## Calculated maximum gap near the Fermi level, substitution energy and maximum atomic spin moment of point defects in crystals that contain calcium

For each of 10 point defects in crystals that contain calcium, the table gives the maximum gap near the Fermi level, substitution energy and maximum atomic spin moment as calculated with PBE in VASP.

| crystal | crystal structure | defect | max. gap near the Fermi level (eV) | substitution energy (eV) | max. spin moment of an atom (μB) |
|---|---|---|---|---|---|
| CaWO4 | I4_1/a | Nb-doped, cell of 24 atoms | 3.798 | 0.8 | 0.1 |
| Ca2ZrHfS6 | R3 | As-doped, cell of 30 atoms | 0.464 | 2.6 | 0.3 |
| Ca3PCl3 | Pm-3m | C-doped, cell of 28 atoms | 1.427 | 4.8 | 0.3 |
| CaMnF4 | I4/mcm | In-doped, cell of 24 atoms | 1.457 | 5.9 | 4.5 |
| CaMgF4 | I4_1md | Cu-doped, cell of 24 atoms | 3.836 | 7.3 | 0.7 |
| CaCdF4 | R-3m | Au-doped, cell of 24 atoms | 1.335 | 10.0 | 0.6 |
| CaLa2SnO6 | R-3 | Bi-doped, cell of 40 atoms | 1.836 | 2.9 | 0.2 |
| CaS | zinc blende | P-doped, cell of 32 atoms | 2.582 | 3.6 | 0.3 |
| Ca3PbF8 | Pm-3m | S-doped, cell of 24 atoms | 3.754 | 6.2 | 0.3 |
| CaSnF6 | R-3 | In-doped, cell of 32 atoms | 5.290 | 3.6 | 0.1 |

No crystal in the table exceeds Au-doped CaCdF4 in substitution energy (10.0 eV), and none falls below Nb-doped CaWO4 (0.8 eV). A higher substitution energy mostly goes with a larger maximum atomic spin moment in these crystals.

A deviation: In-doped CaSnF6 has substitution energy 3.6 eV and maximum atomic spin moment 0.1 μB, while As-doped Ca2ZrHfS6 has substitution energy 2.6 eV and maximum atomic spin moment 0.3 μB. Although the substitution energy of In-doped CaSnF6 is higher, its maximum atomic spin moment is smaller. Comparison of Au-doped CaCdF4 with In-doped CaMnF4 gives a further exception. For substitution energy, Au-doped CaCdF4 gives 10.0 eV and In-doped CaMnF4 gives 5.9 eV, so Au-doped CaCdF4 has the higher substitution energy. For maximum atomic spin moment, Au-doped CaCdF4 gives 0.6 μB and In-doped CaMnF4 gives 4.5 μB, so the maximum atomic spin moment of Au-doped CaCdF4 is smaller. Within the table, the 5 crystals that contain fluorine show a mean substitution energy of 6.6 eV, compared with 2.9 eV for those that do not. The defects are neutral. Their energies refer to atoms exchanged with the pure elements.